The table lists ionisation energy, minimum direct gap and electron affinity for 6 single layers. I calculated all values with PW91 in PySCF. I relaxed all crystal structures with PBE before these calculations.

```json
[
  {"crystal": "In2NCl", "ionisation energy (eV)": 5.6, "minimum direct gap (eV)": 0.892, "electron affinity (eV)": 4.737},
  {"crystal": "MoS2", "ionisation energy (eV)": 5.8, "minimum direct gap (eV)": 1.704, "electron affinity (eV)": 4.243},
  {"crystal": "MoTe2", "ionisation energy (eV)": 4.9, "minimum direct gap (eV)": 1.060, "electron affinity (eV)": 3.867},
  {"crystal": "MoSe2", "ionisation energy (eV)": 5.3, "minimum direct gap (eV)": 1.467, "electron affinity (eV)": 3.842},
  {"crystal": "Ga2NCl", "ionisation energy (eV)": 5.7, "minimum direct gap (eV)": 2.122, "electron affinity (eV)": 3.614},
  {"crystal": "Al2NCl", "ionisation energy (eV)": 5.4, "minimum direct gap (eV)": 2.660, "electron affinity (eV)": 2.848}
]
```

Of all entries, Al2NCl has the largest minimum direct gap (2.660 eV) and In2NCl the smallest (0.892 eV). Crystals with a larger electron affinity mostly have a smaller minimum direct gap. MoS2 and MoTe2 go against this. MoS2 has the larger electron affinity (4.243 eV against 3.867 eV), yet its minimum direct gap is larger: 1.704 eV against 1.060 eV.